This table lists net spin moment per atom and degree of spin polarisation near the Fermi level for 6 crystals of space group Amm2, all calculated with LDA in Quantum ESPRESSO 7.5. The structures themselves were relaxed beforehand with PBEsol.

```
crystal    net moment per atom (μB)  degree of spin polarisation (%)
Fe3Co4Ni                       1.74                            41.37
CoNi2Pd3                       0.74                            77.94
Co4NiRu3                       0.68                             4.79
TaMnH                          0.43                            11.44
Al2Co3Cu3                      0.28                            50.11
CoNiSi                         0.07                            12.53
```

Of all the crystals listed, CoNi2Pd3 comes out with the highest degree of spin polarisation near the Fermi level, 77.94 %, while Co4NiRu3 has the lowest, 4.79 %. As far as this table goes, net spin moment per atom and degree of spin polarisation near the Fermi level look unrelated.